The table lists the minimum direct gap, electron affinity and ionisation energy of 10 sheets that contain antimony. All values were calculated with PBEsol+D3 in GPAW 26.7.0. A separate relaxation with PBE+D3(BJ) gave the crystal structures used here.

| crystal | form | minimum direct gap (eV) | electron affinity (eV) | ionisation energy (eV) |
|---|---|---|---|---|
| BiSbI6 | 3 layers | 2.1 | 3.784 | 5.9 |
| Sb2Te3 | 3 layers | 0.3 | 4.205 | 4.5 |
| BiSbS3 | single layer | 1.3 | 4.935 | 6.1 |
| Sb2S3 | single layer | 1.3 | 4.713 | 6.0 |
| BiSbTe2Se | turned 180°, Te over Sb | 0.6 | 4.295 | 4.8 |
| Bi2Sb4Te9 | single layer | 1.0 | 4.088 | 4.9 |
| Sb2Se3 | 4 layers | 0.8 | 4.134 | 4.9 |
| Sb2Te2Se | single layer | 1.0 | 4.106 | 4.8 |
| Bi3SbTe6 | 2 layers | 0.5 | 4.232 | 4.8 |
| BiSbTeSe2 | turned 180°, Se over Se | 0.9 | 4.797 | 5.5 |

Crystals with a higher ionisation energy mostly have a larger minimum direct gap as well. An exception is Sb2Se3. Its ionisation energy of 4.9 eV is higher than the 4.8 eV of Sb2Te2Se. Its minimum direct gap of 0.8 eV is smaller than the 1.0 eV of Sb2Te2Se. BiSbI6 has the largest minimum direct gap in the table, 2.1 eV. Sb2Te3 has the smallest, 0.3 eV.